13 films with (100) faces were calculated with LDA in GPAW 26.7.0. The table gives their minimum direct gap and electron affinity. Geometry relaxation was done separately, with PBEsol.

| crystal | crystal structure | film | minimum direct gap (eV) | electron affinity (eV) |
|---|---|---|---|---|
| LiGaO2(100) | Pna2_1 | 10.8 Å | 1.92 | 4.12 |
| CdPbS2(100) | Pmn2_1 | 7.7 Å | 1.51 | 3.98 |
| MgZnCdO3(100) | Imm2 | 8.3 Å | 0.98 | 4.91 |
| LiCuBr2(100) | Pmn2_1 | 4.0 Å | 2.32 | 2.60 |
| GaIn2Sb3(100) | I-4m2 | 4.5 Å | 0.75 | 4.04 |
| GaInO3(100) | C2/m | 12.7 Å | 1.81 | 5.30 |
| Al2InAs2P(100) | I-4m2 | 10.1 Å | 1.10 | 4.72 |
| GaIn2P3(100) | I-4m2 | 6.1 Å | 0.80 | 5.03 |
| Na2AgH3S3(100) | – | 11 Å, Ag at the surface | 1.49 | 4.43 |
| Zr3Hf2O10(100) | – | 9 Å, Hf at the surface | 3.22 | 2.38 |
| KNa2H3S3(100) | – | 11 Å, K at the surface | 2.71 | 1.33 |
| Ga2InP3(100) | Imm2 | 7.9 Å | 1.35 | 4.22 |
| HfO2(100) | P4_2/nmc | 7.1 Å | 3.69 | 2.50 |

HfO2(100) has the largest minimum direct gap in the table, 3.69 eV, and GaIn2Sb3(100) the smallest, 0.75 eV. The electron affinity and the minimum direct gap tend to move in opposite directions across the table. The trend breaks for GaInO3(100) and GaIn2Sb3(100). Although the electron affinity of GaInO3(100) is larger, at 5.30 eV against 4.04 eV, its minimum direct gap of 1.81 eV is larger than the 0.75 eV of GaIn2Sb3(100). Averaged over the 5 crystals that contain indium, the minimum direct gap is 1.16 eV. The remaining entries average 2.23 eV.